You'll find 10 crystals of space group P-6m2 listed below together with their mean nearest-neighbour distance and maximum zone-centre phonon frequency without LO shift, each calculated with PBEsol using the unnamed plane-wave code.

\begin{tabular}{lrr}
\hline
crystal & mean nearest-neighbour distance (Å) & max. phonon at Γ, no LO shift (cm⁻¹) \\
\hline
BaAs & 2.96 & 189.00 \\
RbPb2AsBr2 & 3.16 & 143.29 \\
K2ZnHgAs2 & 2.87 & 194.43 \\
LaScO3 & 2.21 & 647.97 \\
HfTi2NbN4 & 2.15 & 688.85 \\
Cu2AgSn & 2.52 & 271.59 \\
YSc2AlO6 & 2.01 & 810.46 \\
W2P3 & 2.32 & 549.28 \\
Sc2AgAuO4 & 2.06 & 680.86 \\
Ti12TlSnPb2 & 2.88 & 264.60 \\
\hline
\end{tabular}

If you compare two crystals, the one with the larger mean nearest-neighbour distance usually has the lower maximum zone-centre phonon frequency without LO shift. HfTi2NbN4 has a larger mean nearest-neighbour distance than Sc2AgAuO4 (2.15 Å against 2.06 Å), but its maximum zone-centre phonon frequency without LO shift, 688.85 cm⁻¹, is higher than that of Sc2AgAuO4, 680.86 cm⁻¹.